**Crystals of 5 elements: band gaps**

Calculations with PBE0@PBE, run in GPAW, provide the band gaps of the 9 crystals of 5 elements listed below. All calculations start from geometries that had been relaxed with r2SCAN. The mean atomic mass is not a result of the calculations but follows directly from the chemical formula.

| crystal | structure | band gap (eV) | mean atomic mass (u) |
|---|---|---|---|
| Mg2ZnCdHg2Te6 | Pmm2 | 2.07 | 116.10 |
| Cs2SnPbBrCl5 | I4mm | 2.49 | 84.89 |
| Cs2Y2Hg2Se5S | Amm2 | 3.07 | 105.98 |
| Ba2SrSn4PbO12 | I4/mmm | 3.55 | 61.82 |
| HfSiGe2Sn4O16 | Fmmm | 3.98 | 45.11 |
| CdSiGeSnO7 | P1 | 4.90 | 40.35 |
| KSrZrNbO6 | F-43m | 4.96 | 40.68 |
| SrLiZrNbO6 | F-43m | 5.01 | 37.47 |
| BaCaZrHfO6 | Pm | 6.09 | 54.31 |

As a rule, those crystals whose band gap is larger have a mean atomic mass that is lower. An exception is BaCaZrHfO6 compared with CdSiGeSnO7. Its band gap is larger: 6.09 eV versus 4.90 eV. Its mean atomic mass is higher: 54.31 u versus 40.35 u.